This memo covers 9 films with (010) faces. For each one the table gives the band gap, ionisation energy and electron affinity, calculated with LDA in GPAW. The crystal structures were relaxed beforehand with r2SCAN.

```
crystal         crystal structure             film  band gap (eV)  ionisation energy (eV)  electron affinity (eV)
ZrGeO4(010)                P2_1/c            9.3 Å            2.7                    7.88                    5.17
PbCl2(010)                   Pnma            6.7 Å            2.6                    7.50                    4.87
AlIn2As3(010)                Imm2           18.9 Å            0.6                    5.12                    4.55
GaIn2AsP2(010)                 Cc           18.5 Å            0.8                    5.28                    4.50
Al4Sb2AsP(010)                 Cm           10.4 Å            0.5                    5.05                    4.50
Al2Se3(010)                    Cc            6.7 Å            2.0                    6.08                    4.05
SiGe5(010)                   Imm2  6.1 Å, H-capped            1.3                    4.66                    3.37
PbSO3(010)                 P2_1/m           10.8 Å            2.9                    6.05                    3.20
TlBS3(010)                 P2_1/c           11.8 Å            1.8                    4.79                    3.02
```

I see a tendency for the band gap to follow the ionisation energy: where the ionisation energy is higher, the band gap is mostly larger too. Not every crystal fits. Compared with PbSO3(010), PbCl2(010) has a higher ionisation energy (7.50 eV versus 6.05 eV) but a smaller band gap (2.6 eV versus 2.9 eV).

The same happens with AlIn2As3(010) and SiGe5(010). Although AlIn2As3(010) has the higher ionisation energy (5.12 eV versus 4.66 eV), its band gap is smaller: 0.6 eV against 1.3 eV for SiGe5(010). No crystal in the table exceeds PbSO3(010) in band gap (2.9 eV), and none falls below Al4Sb2AsP(010) (0.5 eV). The 3 crystals that contain arsenic have a mean band gap of 0.6 eV. For the others the mean is 2.2 eV.